Calculated band gaps of crystals that contain selenium

For 11 crystals that contain selenium, the band gaps were calculated with rVV10, using Quantum ESPRESSO, and are listed below. Structural relaxation was done in advance, with rev-vdW-DF2. The mean atomic mass follows from the chemical formula and is not a result of the calculations.

```
crystal,structure,band gap (eV),mean atomic mass (u)
Ti3Se5S,P3m1,0.0,63.4
MoSeS,P6_3mc,0.7,69.0
Ge3SnSe4,Pm,0.6,81.6
Ge8Te3Se4S,Pm,0.4,82.0
MoSe2,P6_3/mmc,0.8,84.6
MoSnSe4,P2/m,0.0,88.4
Ge2BiSbSe5,P3m1,0.2,96.8
MoTeSe,P-3m1,0.4,100.8
GeSb2Te3Se,R3m,0.2,111.1
PbBi2Se4,R-3m,0.3,134.4
SnPb4TeSe4,R3m,0.2,139.1
```

No consistent trend connects the mean atomic mass with the band gap here.